Table of crystals that contain oxygen with formation energy, density and volume per atom

I computed formation energy, density and volume per atom for 11 crystals that contain oxygen with SevenNet-0, using SevenNet 0.13.0. The results are in the table.

```
crystal,formation energy (eV/atom),density (g/cm³),volume per atom (Å³)
HfTiPb2O6 (Pmm2),-2.4726,8.758,14.0
In6IrSn2O8 (Fm-3m),-1.2777,7.301,16.7
LuScO3 (I4/mcm),-2.9746,6.761,13.2
Zn5HgO6 (P3m1),-1.2322,6.511,13.2
Y3TaO7 (Cmcm),-3.4325,6.240,13.5
TaAlO4 (C2/m),-2.9777,6.220,12.1
K2TaSbO6 (Fm-3m),-2.1386,6.076,13.0
RbLaTiNbO6 (F-43m),-2.8038,5.875,13.0
LuScAl2O6 (P2_1/c),-3.1639,5.454,11.3
YAl2InO6 (Cm),-2.6713,5.014,11.7
Mg2HfTiO6 (Fm-3m),-2.5758,4.982,12.4
```

A higher density tends to go with a larger volume per atom, though not in every case. TaAlO4 and RbLaTiNbO6 go against this. TaAlO4 has the higher density (6.220 g/cm³ against 5.875 g/cm³), yet its volume per atom is smaller: 12.1 Å³ against 13.0 Å³.

The relation used: density equals mean atomic mass (u) divided by volume per atom (Å³), times 1.6605 for g/cm³. Mean density: 5.563 g/cm³ for the 3 crystals that contain aluminium, 6.563 g/cm³ for the rest.